### Table of density of states near the Fermi level and substitution energy for manganese-doped crystals

The table below gives calculated density of states near the Fermi level and substitution energy for 9 manganese-doped crystals, obtained with PBEsol as implemented in the unnamed plane-wave code.

```
crystal,crystal structure,defect,DOS within 0.4 eV of the Fermi level (states/eV per atom),substitution energy (eV)
TaNbC2,R-3m,"Mn-doped, cell of 28 atoms",0.38,2.489
Ti3Al8W,Amm2,"Mn-doped, cell of 36 atoms",0.53,1.280
Ta2Si,I4/mcm,"Mn-doped, cell of 24 atoms",0.62,1.030
WSi2,I4/mmm,"Mn-doped, cell of 27 atoms",0.24,1.884
ThWB4,Cmmm,"Mn-doped, cell of 24 atoms",0.36,0.176
GaFe3,P6_3/mmc,"Mn-doped, cell of 24 atoms",0.84,0.231
Ru,hcp,"Mn-doped, cell of 36 atoms",0.78,-0.009
TaCr2,cubic Laves,"Mn-doped, cell of 24 atoms",1.11,-0.145
NiRuSi,Pm,"Mn-doped, cell of 24 atoms",0.71,0.504
```

Crystals with a higher density of states near the Fermi level generally have a lower substitution energy, although the pattern is not without exceptions. Mn-doped Ta2Si and Mn-doped ThWB4 go against this tendency. The density of states near the Fermi level of Mn-doped Ta2Si is higher (0.62 states/eV per atom compared with 0.36 states/eV per atom), but its substitution energy, at 1.030 eV, is higher than the 0.176 eV of Mn-doped ThWB4. At 1.11 states/eV per atom, the density of states near the Fermi level of Mn-doped TaCr2 is the highest in the table, whereas that of Mn-doped WSi2, at 0.24 states/eV per atom, is the lowest. Every defect in this data set is neutral, and the energies assume that atoms are exchanged with the pure elements.